# Summary of computed energy above the bulk and minimum direct gap for sheets that contain tantalum

The following table contains the calculated energy above the bulk and minimum direct gap for 13 sheets that contain tantalum. All values were obtained with PBE+D3(BJ) in GPAW.

| crystal | form | energy above the bulk (J/m²) | minimum direct gap (eV) |
|---|---|---|---|
| TaNbMo2O11 | single layer | 0.48 | 2.5 |
| Ta2GaBiSe8 | single layer | 0.42 | 0.5 |
| TaVO5 | 2 layers | 0.43 | 2.1 |
| Ta2PdBr3N3 | single layer | 0.39 | 1.0 |
| Ta2Se5 | single layer | 0.29 | 0.8 |
| Ta2Mo2O11 | single layer | 0.48 | 2.7 |
| TaV2AsS6 | single layer | 0.53 | 0.3 |
| TaIrS4 | 2 layers | 0.51 | 0.3 |
| Ta2ZnS4 | single layer | 0.57 | 0.9 |
| TaReS4 | single layer | 0.54 | 1.6 |
| Ta2BiPS4O4 | 2 layers | 0.38 | 2.0 |
| TaInSe2S2 | single layer | 0.38 | 0.3 |
| Ta2S5 | single layer | 0.44 | 0.3 |

No clear relation between the energy above the bulk and the minimum direct gap was found in this table. With 0.53 J/m² and 0.54 J/m², TaV2AsS6 and TaReS4 hardly differed in energy above the bulk. Their minimum direct gap, however, was 0.3 eV and 1.6 eV.